Notes on crystals that contain tungsten: density and density of states near the Fermi level

The following 8 crystals that contain tungsten were calculated with PBE+D3(BJ). The program was VASP 6.6.1. The table shows their density and density of states near the Fermi level. The mean atomic mass is not a result of the calculations. It follows directly from the formula. A caution is in order. Calculations like these do not establish that each crystal can be made, and some exist only on paper.

```
crystal    structure  density (g/cm³)  mean atomic mass (u)  DOS within 0.2 eV of the Fermi level (states/eV per atom)
VWAs2Cl2       P-6m2              7.3                    76                                                      0.609
TaWS4          P-6m2              7.5                    82                                                      0.385
NbWO4             Cm              7.9                    57                                                      0.341
WPCl           P-6m2              8.2                    83                                                      0.638
TaWSe4         P-6m2              9.1                   113                                                      0.431
ReWTe2S2        P3m1              9.5                   115                                                      0.438
PtWTe2Se2       P3m1              9.8                   132                                                      0.464
TaWO4          P-6m2              9.9                    71                                                      0.494
```

Knowing the mean atomic mass of a crystal in this table does not tell us much about its density of states near the Fermi level. In the series TaWO4 0.494 states/eV per atom, TaWS4 0.385 states/eV per atom, TaWSe4 0.431 states/eV per atom, one element is replaced by the next one down its group. The density of states near the Fermi level neither rises nor falls all the way. The density of states near the Fermi level reaches its maximum for WPCl and its minimum for NbWO4. The two values are 0.638 states/eV per atom and 0.341 states/eV per atom.